Calculated volume per atom and formation energy of crystals that contain vanadium

For 13 crystals that contain vanadium, the volume per atom and formation energy given below were obtained from MS-PBEl calculations carried out in VASP.

```
crystal           volume per atom (Å³)  formation energy (eV/atom)
MgVSe2 (C2/m)                   19.941                     −1.0224
V6CN2 (P-31m)                   10.596                     −0.7990
Ti2VSi2 (P4/mbm)                14.585                     −0.6792
NbVN2 (P3m1)                    11.900                     −0.6755
VMo2N3 (R32)                     9.617                     −0.5045
V2GaC (R-3m)                    11.938                     −0.4749
V3WSi2C2 (P3m1)                 11.678                     −0.3695
TaVAl6 (P4/mmm)                 15.282                     −0.3028
V2Ga (I4/mmm)                   13.813                     −0.2556
V6GeSn (Pm-3)                   14.227                     −0.2503
V2Al (I4/mmm)                   14.212                     −0.1965
V6AlSn (Pm-3)                   14.462                     −0.1314
V3Mo (Fm-3m)                    13.860                     −0.0745
```

Volume per atom and formation energy do not appear to be related in any clear way here. With 19.941 Å³, MgVSe2 has the largest volume per atom of all entries, whereas the volume per atom of VMo2N3, 9.617 Å³, is the smallest.